## Table of volume per atom and density for crystals that contain aluminium

For 13 crystals that contain aluminium, the volume per atom and density were calculated with MACE-MPA-0 using MACE. The values are given below. The column with the mean atomic mass is derived from the formula, not from the calculated results. Calculations of this kind do not show whether all of these crystals can actually be made, and some of them exist only on paper.

```
crystal             volume per atom (Å³)  density (g/cm³)  mean atomic mass (u)
Sr3Al2Sn2 (Immm)                    31.6            4.157                    79
Al2BiAs (P3m1)                      27.9            5.023                    84
AlGaInSb2As (C222)                  23.9            6.134                    88
GaAlAs2 (Ima2)                      23.5            4.348                    62
Al3BAs4 (P-43m)                     20.9            3.883                    49
AlCu2Sn3 (Fmm2)                     19.9            7.098                    85
Sc4AlInFe2 (Pmmm)                   18.1            4.957                    54
Al2GaInPN3 (Pm)                     15.6            4.150                    39
Ti6Al7Co3 (Pmm2)                    14.7            4.603                    41
AlNi (P4/mmm)                       12.0            5.927                    43
ScAl2N3 (P6_3mc)                    11.9            3.282                    23
AlInO3 (Cm)                         11.7            5.380                    38
AlTlNi6N2 (P4/mmm)                  11.4            8.919                    61
```

In terms of volume per atom, Sr3Al2Sn2 comes out on top with 31.6 Å³, and AlTlNi6N2 at the bottom with 11.4 Å³. Where a crystal has a higher mean atomic mass than another, its volume per atom is in most cases larger as well. An exception is found for AlTlNi6N2 and Al2GaInPN3: AlTlNi6N2 has the higher mean atomic mass of the two (61 u against 39 u), yet its volume per atom is smaller (11.4 Å³ against 15.6 Å³). When only the 4 crystals that contain arsenic are considered, the mean volume per atom is 24.0 Å³. The rest average 16.3 Å³. The volume per atom of GaAlAs2 (23.5 Å³) and that of AlTlNi6N2 (11.4 Å³) differ clearly, even though their mean atomic mass is almost the same (62 u and 61 u).